# Results table: band gaps of crystals with the cubic perovskite structure

For 7 crystals with the cubic perovskite structure, the band gaps were calculated in FLEUR at the LDA (VWN) level and are listed below. Before these calculations, all structures were relaxed using PBE. Mean atomic mass in the table comes from the chemical formula, not from the calculations.

```
crystal  band gap (eV)  mean atomic mass (u)
KCdF3              2.8                  41.7
SrSnO3             0.8                  50.9
KVH3               1.2                  18.6
BaZrO3             3.1                  55.3
LiCdF3             2.4                  35.3
CaZrO3             3.2                  35.9
PbTiO3             1.6                  60.6
```

At the top of the band gap range sits CaZrO3 with 3.2 eV. At the bottom is SrSnO3 with 0.8 eV. Band gap and mean atomic mass do not appear to be related in any clear way here.